Table of films that contain gold with surface energy, mean nearest-neighbour distance and work function

The numbers below are calculated, not measured: surface energy, mean nearest-neighbour distance and work function for 17 films that contain gold, obtained with PBE in the unnamed plane-wave code.

```
crystal,crystal structure,film,surface energy (J/m²),mean nearest-neighbour distance (Å),work function (eV)
AuPtSn8(010),C222,5.9 Å,0.250,2.8064,4.051
KEuAl2Au2(010),Cm,9.7 Å,0.574,2.7753,3.178
CuAu5Sn6(10-10),P-3m1,3.8 Å,0.463,2.7344,4.351
LuZrAu4(100),C2/m,8.9 Å,1.336,2.9172,4.848
In3Ag2Au3Pd4(010),Imm2,12.6 Å,0.937,2.8375,4.391
CuAu4(10-11),R-3m,10.1 Å,0.913,2.7301,5.004
Sc2Nb2AgAu(010),Cm,9.1 Å,1.488,2.7665,3.611
CuAu6(11-20),R-3m,7.3 Å,0.967,2.7502,4.983
Ba2AuPtAs2(11-20),P-6m2,8.9 Å,0.647,2.7422,3.367
Ti3Au(111),Cu3Au type,11.6 Å,1.785,2.8520,4.230
YAuGe(11-20),P6_3mc,8.9 Å,1.226,2.6889,3.831
CuAuSn8(010),C222,6.1 Å,0.267,2.7676,3.713
AuPdSn2(11-20),P-3m1,8.5 Å,0.779,2.7472,4.409
AlAu(100),P2_1/m,19.1 Å,1.119,2.6086,4.263
Al2Tl2CoAu(11-20),R-3m,8.4 Å,0.821,2.5430,4.264
Zr2Au(100),I4/mmm,5.0 Å,1.706,2.8987,3.652
CuAu(110),P4/mmm,8.2 Å,1.103,2.6781,4.891
```

For these crystals, knowing the surface energy doesn't tell you much about the mean nearest-neighbour distance. If you sort by surface energy, Ti3Au(111) comes out on top with 1.785 J/m² and AuPtSn8(010) at the bottom with 0.250 J/m². The 4 crystals that contain tin have a mean surface energy of 0.440 J/m², and the rest have a mean of 1.125 J/m².